For 7 point defects in crystals that contain bismuth, the table gives the maximum atomic spin moment, defect formation energy and gap between filled and empty levels as calculated with PBE using GPAW.

| crystal | crystal structure | defect | max. spin moment of an atom (μB) | defect formation energy (eV) | gap between filled and empty levels (eV) |
|---|---|---|---|---|---|
| Ca6BiPCl6 | P4/mmm | Cl vacancy (site 2 of 3), cell of 27 atoms | 0.025 | 4.392 | 0.07 |
| Bi4BrCl3O4 | Amm2 | Bi interstitial, cell of 25 atoms | 0.229 | 3.073 | 0.23 |
| TiMoBi2O8 | C2 | Ti-on-Bi antisite (site 2 of 2), cell of 24 atoms | 0.524 | -2.943 | 0.03 |
| NaBiBr2F2 | P4mm | Br-on-Na antisite, +2% biaxial strain in the (001) plane, cell of 24 atoms | 0.707 | 5.231 | 0.44 |
| AlFeBi2O6 | R3 | O vacancy (3-fold site), cell of 29 atoms | 3.729 | 3.322 | 0.00 |
| BiFeO3 | R3c | Fe vacancy, cell of 29 atoms | 3.739 | 2.969 | 0.00 |
| ScFeBi2O6 | R3 | Bi vacancy (site 2 of 2), cell of 29 atoms | 3.862 | 3.687 | 0.00 |

In most cases, a crystal with a larger gap between filled and empty levels has a smaller maximum atomic spin moment. The Br-on-Na antisite in NaBiBr2F2 runs against this: its gap between filled and empty levels is larger than that of the Cl vacancy in Ca6BiPCl6 (0.44 eV against 0.07 eV), yet its maximum atomic spin moment is larger (0.707 μB against 0.025 μB). Averaged over the 3 crystals that contain iron, the gap between filled and empty levels is 0.00 eV, against 0.19 eV for the rest.

The defects carry no charge, and the energies assume exchange of atoms with the pure elements.